**Computed minimum direct gaps of crystals of two elements**

We calculated minimum direct gaps for 15 crystals of two elements with PBEsol in GPAW, and the results are collected in the table below. Keep in mind that the mean atomic mass is taken from the formula rather than calculated.

| crystal | structure | minimum direct gap (eV) | mean atomic mass (u) |
|---|---|---|---|
| SiGe3 | P3m1 | 0.2 | 61 |
| Si7Sn5 | Cm | 0.3 | 66 |
| Na3P | P6_3/mmc | 0.4 | 25 |
| BeS2 | Cccm | 0.9 | 24 |
| In2Se3 | P6_1 | 1.0 | 93 |
| Cu2O | R-3m | 1.1 | 48 |
| Ga2O3 | Cmcm | 1.4 | 37 |
| GeC5 | P3m1 | 2.3 | 22 |
| Rb2S | antifluorite | 2.4 | 68 |
| MgS2 | Pa-3 | 2.5 | 29 |
| GeO2 | I4_1/amd | 2.8 | 35 |
| HfO2 | P2_12_12 | 3.7 | 70 |
| KBr | rock salt | 4.3 | 60 |
| SiO2 | Pbca | 5.8 | 20 |
| LuF3 | ReO3 type | 6.1 | 58 |

We could not find any clear link between mean atomic mass and minimum direct gap in these results.